Below you'll find 7 crystals of space group I4/mmm with their degree of spin polarisation near the Fermi level, density of states near the Fermi level and net spin moment per atom. These are calculated values. The method was RPBE, run in SIESTA. Before these calculations, the structures were relaxed with PBE. The mean atomic mass was not calculated. It is read off from the formula of each crystal.

```
crystal,degree of spin polarisation (%),mean atomic mass (u),DOS within 0.2 eV of the Fermi level (states/eV per atom),net moment per atom (μB)
FeCo2Pt2,57,113,0.9,1.42
In2Co,19,96,0.8,0.28
Ru2Ge3,7,84,0.7,0.18
FeCo2Pd2,69,77,0.8,1.40
Co2Cu,68,60,0.9,1.08
Ni2Cu,72,60,1.4,0.33
FeCo2Ni2,71,58,1.1,1.46
```

Crystals with a higher density of states near the Fermi level mostly have a higher degree of spin polarisation near the Fermi level as well. It is a tendency, not a strict rule. Against this, FeCo2Pt2 has a higher density of states near the Fermi level than FeCo2Pd2 (0.9 states/eV per atom against 0.8 states/eV per atom). Its degree of spin polarisation near the Fermi level, 57 %, is lower than that of FeCo2Pd2, 69 %. The degree of spin polarisation near the Fermi level of Ni2Cu is the highest here, 72 %. The degree of spin polarisation near the Fermi level of Ru2Ge3 is the lowest, 7 %. Only one element changes along FeCo2Ni2 71 %, FeCo2Pd2 69 %, FeCo2Pt2 57 %, going down a group. The degree of spin polarisation near the Fermi level falls at each step. Split the table by whether the crystals contain iron. The 3 that do average 66 % in degree of spin polarisation near the Fermi level, the others 42 %.